This brief covers 9 tellurium-doped crystals. Their distance to the site's neighbours, change in volume per atom and substitution energy, as listed in the table, were calculated with MACE-MPA-0 in MACE.

```
crystal,crystal structure,defect,mean distance to neighbours (Å),change in volume (%),substitution energy (eV)
InP,rock salt,"Te-doped, cell of 54 atoms",2.97,1.3,-0.5
Sn,diamond,"Te-doped, cell of 32 atoms",3.02,1.1,0.5
Cs2HfCl6,Fm-3m,"Te-doped, cell of 36 atoms",2.77,4.7,2.9
AlGa2P3,Imm2,"Te-doped, cell of 30 atoms",2.68,2.3,0.5
Ga2Se2S,Imm2,"Te-doped, cell of 45 atoms",2.64,1.1,0.6
ZnS,P6_3mc,"Te-doped, cell of 32 atoms",2.56,2.6,1.2
Cu2GeS3,Imm2,"Te-doped, cell of 30 atoms",2.60,2.8,0.6
Ga2InSb2As,P3m1,"Te-doped, cell of 24 atoms",2.86,0.2,-0.4
LaOs4P12,Im-3,"Te-doped, cell of 34 atoms",2.53,2.1,1.5
```

A higher substitution energy is, for the most part, accompanied by a smaller distance to the site's neighbours. The tendency does not hold for Te-doped Cs2HfCl6 compared with Te-doped Cu2GeS3. Although the substitution energy of Te-doped Cs2HfCl6 is higher, 2.9 eV as opposed to 0.6 eV, its distance to the site's neighbours of 2.77 Å is larger than the 2.60 Å of Te-doped Cu2GeS3. For the 3 crystals that contain sulfur, the distance to the site's neighbours averages 2.60 Å. The remaining crystals average 2.81 Å.

The defect energies refer to neutral defects and to atoms exchanged with the pure elements.